Calculated density and mean nearest-neighbour distance of crystals that contain rhodium

With SevenNet 0.13.0, the density and mean nearest-neighbour distance were computed at the SevenNet-l3i5+D3(BJ) level for 8 crystals that contain rhodium, which are collected in the following table.

```
crystal,density (g/cm³),mean nearest-neighbour distance (Å)
HfRhBi (half-Heusler),12.628,2.7563
NbRhPb (half-Heusler),11.035,2.7006
HfRhSb (half-Heusler),10.968,2.7064
HfRhP (half-Heusler),10.142,2.5515
NbRhSn (half-Heusler),8.932,2.6679
NbRhGe (half-Heusler),8.517,2.5712
TaRhO4 (I4_1md),8.429,1.9783
NbRhSi (half-Heusler),7.463,2.5292
```

A tendency is seen for the density to be higher where the mean nearest-neighbour distance is larger. One deviation is found for HfRhSb and NbRhPb. The mean nearest-neighbour distance is 2.7064 Å for HfRhSb and 2.7006 Å for NbRhPb, while the density is 10.968 g/cm³ and 11.035 g/cm³, so the density of HfRhSb is lower despite its larger mean nearest-neighbour distance. At the upper end of the range of mean nearest-neighbour distance lies HfRhBi with 2.7563 Å. At the lower end lies TaRhO4 with 1.9783 Å.